I calculated the bulk modulus and elastic constant C33 of 10 crystals that contain lithium with MACE-MPA-0, using MACE, and collected the results in the following table.

```
crystal,bulk modulus (GPa),C33 (GPa)
LiSbTe2 (R-3m),28.14,42
Li3Ag2BrCl4 (R3m),22.86,47
LiInAg6O4 (R-3m),50.39,54
Li8IrO6 (P6_3cm),65.36,78
Ca3Li3SbAsP (P-6),43.53,94
Li2Ta2PbO7 (I4/mmm),114.14,106
Li4InAu2Sn (R3m),55.35,114
Li4Au2SiSn (R3m),65.52,131
Na3LiNb2Sb2O12 (R3),126.60,216
LiInO (P4/mmm),71.68,292
```

When the crystals were compared, those with a higher bulk modulus mostly also had a higher elastic constant C33. An exception to this was Li2Ta2PbO7: its bulk modulus (114.14 GPa) was higher than that of Li4Au2SiSn (65.52 GPa), but its elastic constant C33 (106 GPa) was lower than that of Li4Au2SiSn (131 GPa). The elastic constant C33 ranged from 42 GPa for LiSbTe2 to 292 GPa for LiInO.